Calculated change in volume per atom and distance to the site's neighbours of point defects in crystals that contain indium

The table lists the change in volume per atom and distance to the site's neighbours of 15 point defects in crystals that contain indium, calculated with PBEsol in the unnamed plane-wave code.

| crystal | crystal structure | defect | change in volume (%) | mean distance to neighbours (Å) |
|---|---|---|---|---|
| InN | zinc blende | Ga-doped, cell of 32 atoms | -1.9 | 1.98 |
| Ga3In2As5 | R3m | 20% Si | -1.2 | 2.54 |
| AlIn5As2P4 | Cm | Ge-doped, cell of 36 atoms | 0.7 | 2.55 |
| AlGa2In3N6 | Cm | Pb-doped, cell of 36 atoms | 1.3 | 2.19 |
| InAgS2 | Fdd2 | Hg-doped, −1% biaxial strain in the (110) plane, cell of 32 atoms | 1.1 | 2.57 |
| In5AgSe4S4 | P-42m | As-doped, cell of 28 atoms | -0.7 | 2.57 |
| InAg3 | Cu3Au type | Cu-doped, cell of 32 atoms | -0.9 | 2.88 |
| CuInS2 | I-42d | 25% Ga | -3.1 | 2.32 |
| GaIn3P4 | Amm2 | Fe-doped, cell of 32 atoms | -0.8 | 2.31 |
| In2CuAgTe2Se2 | C2 | Sb-doped, cell of 32 atoms | -0.2 | 2.68 |
| InRh | CsCl type | 6.25% Ni | -0.4 | 2.73 |
| InO | I4/mmm | 25% Pb | 9.5 | 2.31 |
| InPt7 | Fm-3m | Ag-doped, cell of 32 atoms | -0.6 | 2.79 |
| AlIn2Cu3O6 | C2/m | Pb-doped, cell of 36 atoms | 2.4 | 2.33 |
| InAs | zinc blende | 3.7% B | -2.3 | 2.19 |

The distance to the site's neighbours and the change in volume per atom did not show any consistent trend with respect to each other in this set. Grouping the crystals showed that the 4 that contain silver had an average distance to the site's neighbours of 2.67 Å, while the remaining ones had an average of 2.39 Å. For CuInS2 with 25% Ga and Pb-doped AlIn2Cu3O6, the distance to the site's neighbours was almost equal, 2.32 Å versus 2.33 Å, while the change in volume per atom was -3.1 % for CuInS2 with 25% Ga and 2.4 % for Pb-doped AlIn2Cu3O6.